## Crystals that contain lanthanum: Debye temperature, elastic constant C13, density and formation energy

So we have 21 crystals that contain lanthanum. For each, the table shows the Debye temperature, elastic constant C13, density and formation energy, calculated with PET-MAD-S 1.6. The code was UPET 0.3.1.

| crystal | elastic Debye temperature (K) | C13 (GPa) | density (g/cm³) | formation energy (eV/atom) |
|---|---|---|---|---|
| SrLa (WC type) | 138 | 4.4 | 4.42 | 0.128 |
| LaIr3Pb2 (P6/mmm) | 251 | 106.3 | 14.82 | -0.060 |
| LaZn3Si2 (P6/mmm) | 275 | 60.7 | 5.98 | -0.211 |
| ThLaRu6B4 (P6/mmm) | 454 | 90.8 | 10.42 | -0.527 |
| LaB2C2 (P4/mbm) | 617 | 43.6 | 5.28 | -0.569 |
| LaGa3Ag (I-4m2) | 272 | 56.6 | 7.47 | -0.579 |
| LaIn2Sn (P4/mmm) | 203 | 25.9 | 7.59 | -0.623 |
| LaPd2Sn (P4/mmm) | 162 | 59.8 | 9.11 | -0.695 |
| LiLaCu2P2 (P-3m1) | 371 | 47.3 | 5.74 | -0.907 |
| Li2LaYCu4P4 (P-3m1) | 401 | 46.2 | 5.51 | -0.909 |
| SrLaBi (I4/mmm) | 180 | 23.5 | 6.64 | -0.936 |
| LaAl3Pt (I4mm) | 287 | 64.4 | 6.75 | -0.939 |
| La2VMoN4 (P-6m2) | 523 | 123.6 | 8.00 | -0.963 |
| La2Pd2Bi (P4/mbm) | 186 | 46.7 | 9.09 | -1.009 |
| LaScInN3 (I4mm) | 442 | 98.6 | 6.52 | -1.134 |
| La2TiMoN4 (P-6m2) | 527 | 118.5 | 7.70 | -1.167 |
| LaPtSb (P-6m2) | 190 | 42.4 | 9.88 | -1.301 |
| LaScAlN3 (P3m1) | 548 | 84.0 | 5.67 | -1.467 |
| CsLaTe2 (R-3m) | 160 | 15.6 | 5.04 | -1.814 |
| NaLaTeSe (R3m) | 212 | 17.0 | 4.90 | -1.864 |
| LaSc2S4Br (P4/mmm) | 242 | 32.7 | 3.05 | -2.163 |

Now compare the elastic constant C13 with the Debye temperature. A higher elastic constant C13 mostly comes with a higher Debye temperature. Here's an exception. The elastic constant C13 of LaIr3Pb2, 106.3 GPa, is higher than the 43.6 GPa of LaB2C2. Even so, the Debye temperature of LaIr3Pb2 is lower: 251 K, where LaB2C2 has 617 K. Put LaPd2Sn and LaSc2S4Br side by side as well. Elastic constant C13: 59.8 GPa for LaPd2Sn, 32.7 GPa for LaSc2S4Br. So LaPd2Sn is the one with the higher elastic constant C13. Debye temperature: 162 K for LaPd2Sn, 242 K for LaSc2S4Br. Here the Debye temperature of LaPd2Sn is the lower one. Now group them. Crystals that contain nitrogen: 4 of them, mean Debye temperature 510 K. All the others: mean Debye temperature 271 K. The elastic constant C13 of Li2LaYCu4P4 is 46.2 GPa. For La2Pd2Bi it's 46.7 GPa. Almost the same. But the Debye temperature is 401 K for one and 186 K for the other.